Vanadium-doped crystals: computed maximum gap near the Fermi level, distance to the site's neighbours and change in volume per atom

The table below lists maximum gap near the Fermi level, distance to the site's neighbours and change in volume per atom for 14 vanadium-doped crystals, all calculated with r2SCAN+rVV10 in the unnamed code.

```
crystal	crystal structure	defect	max. gap near the Fermi level (eV)	mean distance to neighbours (Å)	change in volume (%)
SrTiO3	I4/mcm	V-doped, cell of 40 atoms	1.458	2.70	-1.7
Ti2GaPt2Sb	I-42d	V-doped, cell of 24 atoms	0.325	2.86	-0.2
ScNbO4	P2/c	V-doped, cell of 48 atoms	2.956	1.92	-1.1
InGaZnO4	R3m	V-doped, cell of 28 atoms	1.383	2.07	-1.9
BaZrO3	I4/mcm	V-doped, cell of 40 atoms	1.356	1.99	-2.0
MoS2	P6_3/mmc	V-doped, cell of 24 atoms	0.604	2.35	-1.2
Ta2O5	Cmmm	V-doped, cell of 28 atoms	1.990	1.92	-1.6
PbTe	rock salt	V-doped, cell of 32 atoms	0.684	3.00	-1.8
ZnAg2GeTe4	I-4	V-doped, cell of 32 atoms	0.455	2.58	-0.3
CaMo2PbO8	I-4	V-doped, cell of 24 atoms	2.342	1.73	-4.7
Ta3N5	Cmcm	V-doped, cell of 48 atoms	1.345	2.05	-0.8
ZrTiO4	P2/c	V-doped, cell of 36 atoms	1.775	1.96	-1.9
HfSiO4	I4_1/amd	V-doped, cell of 48 atoms	2.963	1.75	1.3
W2TeSe3	Imm2	V-doped, cell of 24 atoms	0.822	2.50	-0.7
```

In most cases a larger distance to the site's neighbours goes along with a smaller maximum gap near the Fermi level. Compare V-doped SrTiO3 with V-doped MoS2: V-doped SrTiO3 has the larger distance to the site's neighbours, 2.70 Å against 2.35 Å, and still its maximum gap near the Fermi level is larger, 1.458 eV against 0.604 eV. Another exception is V-doped PbTe compared with V-doped ZnAg2GeTe4. V-doped PbTe has the larger distance to the site's neighbours (3.00 Å against 2.58 Å), yet its maximum gap near the Fermi level of 0.684 eV is larger than the 0.455 eV of V-doped ZnAg2GeTe4. The largest maximum gap near the Fermi level in the table belongs to V-doped HfSiO4, at 2.963 eV, and the smallest to V-doped Ti2GaPt2Sb, at 0.325 eV. If we split the table, the 8 crystals that contain oxygen come to 2.028 eV on average for maximum gap near the Fermi level, and the remaining ones to 0.706 eV.